Using the unnamed code, I obtained the maximum gap near the Fermi level, change in volume per atom and distance to the site's neighbours of 6 point defects in crystals that contain selenium at the r2SCAN+D3(BJ) level. These calculated values are listed in the table.

| crystal | crystal structure | defect | max. gap near the Fermi level (eV) | change in volume (%) | mean distance to neighbours (Å) |
|---|---|---|---|---|---|
| Bi3Sb3Te5Se4 | P1 | P-doped, cell of 30 atoms | 0.421 | -1.741 | 2.707 |
| GaSe | P-6m2 | Ag-doped, cell of 32 atoms | 0.772 | -0.496 | 2.521 |
| InSe | P6_3/mmc | Na-doped, cell of 32 atoms | 0.365 | 0.226 | 3.061 |
| MoSeS | R3m | 25% Cl, −3% biaxial strain in the (0001) plane | 1.079 | 0.645 | 2.473 |
| GaInTeSe | R3m | I-doped, cell of 28 atoms | 0.850 | 0.857 | 2.836 |
| Al3Ga5Se4S4 | P3m1 | Te-doped, cell of 48 atoms | 1.152 | 1.931 | 2.629 |

I find the largest change in volume per atom for Te-doped Al3Ga5Se4S4 (1.931 %) and the smallest change in volume per atom for P-doped Bi3Sb3Te5Se4 (-1.741 %). As a rule, though not without exception, a crystal with a larger maximum gap near the Fermi level also has a larger change in volume per atom here.

The trend breaks down for P-doped Bi3Sb3Te5Se4 relative to Na-doped InSe. Its maximum gap near the Fermi level is larger, at 0.421 eV against 0.365 eV, but its change in volume per atom is smaller, at -1.741 % against 0.226 %. I find a mean change in volume per atom of 0.764 % for the 3 crystals that contain gallium, and of -0.290 % for the rest.